## Calculated effective electron mass and mean nearest-neighbour distance for sheets that contain tellurium

Calculated here with PBE in GPAW: effective electron mass and mean nearest-neighbour distance of 8 sheets that contain tellurium, one row per crystal.

| crystal | electron mass (mₑ) | mean nearest-neighbour distance (Å) |
|---|---|---|
| Cr2GeSnTe6 | 0.65 | 2.69 |
| As2Te3 | 0.11 | 2.73 |
| Sb4Te3S3 | 0.15 | 2.73 |
| WTe2 | 0.31 | 2.74 |
| SnSb2Te2S2 | 0.30 | 2.89 |
| MnBiSbTe4 | 0.10 | 2.97 |
| GeSnSb4Te8 | 0.10 | 3.02 |
| BiSb3Te6 | 0.10 | 3.04 |

Among the 5 crystals that contain antimony, the mean effective electron mass comes to 0.15 mₑ, while the others have a mean of 0.36 mₑ. As a rule, though with exceptions, the effective electron mass is smaller in crystals whose mean nearest-neighbour distance is larger. An exception is SnSb2Te2S2 against As2Te3. Its mean nearest-neighbour distance is larger (2.89 Å against 2.73 Å), yet its effective electron mass is larger (0.30 mₑ against 0.11 mₑ).